# Crystals that contain indium: band gap, effective electron mass and effective hole mass

For 7 crystals that contain indium, the table gives band gap, effective electron mass and effective hole mass as calculated with LDA in CP2K. All structures had first been relaxed, using PBE. The mean atomic mass needs no calculation beyond the formula.

| crystal | structure | mean atomic mass (u) | band gap (eV) | electron mass (mₑ) | hole mass (mₑ) |
|---|---|---|---|---|---|
| InBiTeS2 | Imm2 | 103.1 | 1.05 | 0.87 | 1.3 |
| Sc6GaInN8 | Fmm2 | 35.4 | 1.18 | 0.70 | 0.4 |
| Y2ScInN4 | R3m | 49.2 | 0.75 | 0.37 | 0.4 |
| Y4ScInN6 | Cm | 50.0 | 0.55 | 0.28 | 0.6 |
| Y5InN6 | C2/m | 53.6 | 0.61 | 0.27 | 0.5 |
| Al3Ga3In2N8 | Cm | 39.5 | 1.29 | 0.17 | 0.5 |
| AlGa3In3BN8 | Cm | 44.0 | 0.70 | 0.12 | 0.3 |

The mean atomic mass mostly rises with the effective hole mass: a larger effective hole mass tends to mean a higher mean atomic mass. Compare Al3Ga3In2N8 with Y2ScInN4: effective hole mass 0.5 mₑ against 0.4 mₑ, mean atomic mass 39.5 u against 49.2 u. The effective hole mass of Al3Ga3In2N8 is larger, and still its mean atomic mass is lower.